**Table: lattice parameter a and Fermi velocity of crystals with the Heusler structure**

For 8 crystals with the Heusler structure, the table lists lattice parameter a and Fermi velocity. These are calculated values, obtained with rev-vdW-DF2 in CP2K. The mean atomic mass isn't a calculated result, of course: it follows directly from the formula.

```json
[
  {"crystal": "Lu2TlAg", "mean atomic mass (u)": 165.5, "a (Å)": 7.254, "mean Fermi velocity (×10⁵ m/s)": 2.776},
  {"crystal": "Hf2ZnPd", "mean atomic mass (u)": 132.2, "a (Å)": 6.617, "mean Fermi velocity (×10⁵ m/s)": 3.039},
  {"crystal": "Ti2PtMo", "mean atomic mass (u)": 96.7, "a (Å)": 6.258, "mean Fermi velocity (×10⁵ m/s)": 3.386},
  {"crystal": "LuPd2Sn", "mean atomic mass (u)": 126.6, "a (Å)": 6.721, "mean Fermi velocity (×10⁵ m/s)": 5.744},
  {"crystal": "ScGaPd2", "mean atomic mass (u)": 81.9, "a (Å)": 6.359, "mean Fermi velocity (×10⁵ m/s)": 6.300},
  {"crystal": "ScAlPd2", "mean atomic mass (u)": 71.2, "a (Å)": 6.359, "mean Fermi velocity (×10⁵ m/s)": 6.318},
  {"crystal": "ScInPd2", "mean atomic mass (u)": 93.2, "a (Å)": 6.554, "mean Fermi velocity (×10⁵ m/s)": 6.411},
  {"crystal": "LiPd2Sn", "mean atomic mass (u)": 84.6, "a (Å)": 6.384, "mean Fermi velocity (×10⁵ m/s)": 8.282}
]
```

There is a general tendency for the mean atomic mass to be lower where the Fermi velocity is higher. Take ScInPd2 and ScGaPd2, which do not fit: the Fermi velocity of ScInPd2 is higher (6.411 ×10⁵ m/s, against 6.300 ×10⁵ m/s for ScGaPd2), whilst its mean atomic mass is higher (93.2 u, against 81.9 u).